The table below lists 9 point defects in crystals that contain nickel with their change in volume per atom, density of states near the Fermi level and distance to the site's neighbours, all of them calculated with PBEsol in the unnamed plane-wave code.

<table>
<tr><th>crystal</th><th>crystal structure</th><th>defect</th><th>change in volume (%)</th><th>DOS within 0.4 eV of the Fermi level (states/eV per atom)</th><th>mean distance to neighbours (Å)</th></tr>
<tr><td>Ni3Se4</td><td>C2/m</td><td>6.25% S</td><td>-0.89</td><td>0.604</td><td>2.354</td></tr>
<tr><td>CoNi3Si2Ge2</td><td>Pm</td><td>25% Ga</td><td>-0.17</td><td>0.315</td><td>2.409</td></tr>
<tr><td>Ni4W</td><td>I4/m</td><td>16.7% Mo</td><td>-0.07</td><td>1.019</td><td>2.519</td></tr>
<tr><td>FeNi</td><td>C2</td><td>5.56% Co</td><td>-0.02</td><td>1.002</td><td>2.474</td></tr>
<tr><td>NbNi3</td><td>Pmmn</td><td>Ta-doped, cell of 32 atoms</td><td>-0.01</td><td>0.654</td><td>2.574</td></tr>
<tr><td>Al7Ni</td><td>I4/mmm</td><td>7.14% Ga</td><td>0.16</td><td>0.381</td><td>2.837</td></tr>
<tr><td>HfNi2Si2</td><td>I4/mmm</td><td>Mn-doped, cell of 25 atoms</td><td>0.24</td><td>0.557</td><td>2.247</td></tr>
<tr><td>TiAl2NiCu4</td><td>Pmmm</td><td>25% Ge, +1% biaxial strain in the (010) plane</td><td>0.85</td><td>0.574</td><td>2.671</td></tr>
<tr><td>Ni2Ge</td><td>P6_3/mmc</td><td>Pt-doped, cell of 36 atoms</td><td>1.40</td><td>0.567</td><td>2.649</td></tr>
</table>

Ni4W with 16.7% Mo comes out with the highest density of states near the Fermi level in the table, 1.019 states/eV per atom, while CoNi3Si2Ge2 with 25% Ga has the lowest, 0.315 states/eV per atom. If you try to line up the densities of states near the Fermi level against the changes in volume per atom, no clear pattern comes out for these crystals. The density of states near the Fermi level of Mn-doped HfNi2Si2 is 0.557 states/eV per atom and that of Pt-doped Ni2Ge is 0.567 states/eV per atom, about the same. Their changes in volume per atom, though, come out quite different: 0.24 % and 1.40 %.